Computed outward shift of the neighbours and density of states near the Fermi level of selected point defects in crystals that contain tantalum

Table contents: outward shift of the neighbours and density of states near the Fermi level of 8 point defects in crystals that contain tantalum, from PBEsol calculations performed with VASP 6.6.1.

| crystal | crystal structure | defect | mean outward shift of neighbours (Å) | DOS within 0.4 eV of the Fermi level (states/eV per atom) |
|---|---|---|---|---|
| TiTaSi2 | P-6m2 | Si vacancy, cell of 35 atoms | -0.1 | 0.6 |
| TaVC2 | I4_1/amd | Ta-on-V antisite, cell of 32 atoms | 0.0 | 0.5 |
| TaWN2 | P-6m2 | W vacancy, cell of 35 atoms | 0.1 | 0.2 |
| HfTa2NbC4 | P2/m | Hf-on-Ta antisite (site 2 of 2), cell of 32 atoms | 0.0 | 0.3 |
| TaWMo4P6 | Pmm2 | P vacancy (site 3 of 4), cell of 23 atoms | 0.0 | 0.5 |
| Ba2TiTaO6 | P4/mmm | O vacancy (next to 1 Ta and 1 Ti), cell of 29 atoms | 0.0 | 0.3 |
| HfTaC2 | R-3m | C vacancy, cell of 27 atoms | 0.1 | 0.3 |
| Zr3Ta3Al2C4 | P-3m1 | Al vacancy, cell of 35 atoms | 0.0 | 0.4 |

The density of states near the Fermi level of the Si vacancy in TiTaSi2, 0.6 states/eV per atom, is the maximum of the set. The minimum, 0.2 states/eV per atom, belongs to the W vacancy in TaWN2. In most cases the outward shift of the neighbours is smaller where the density of states near the Fermi level is higher.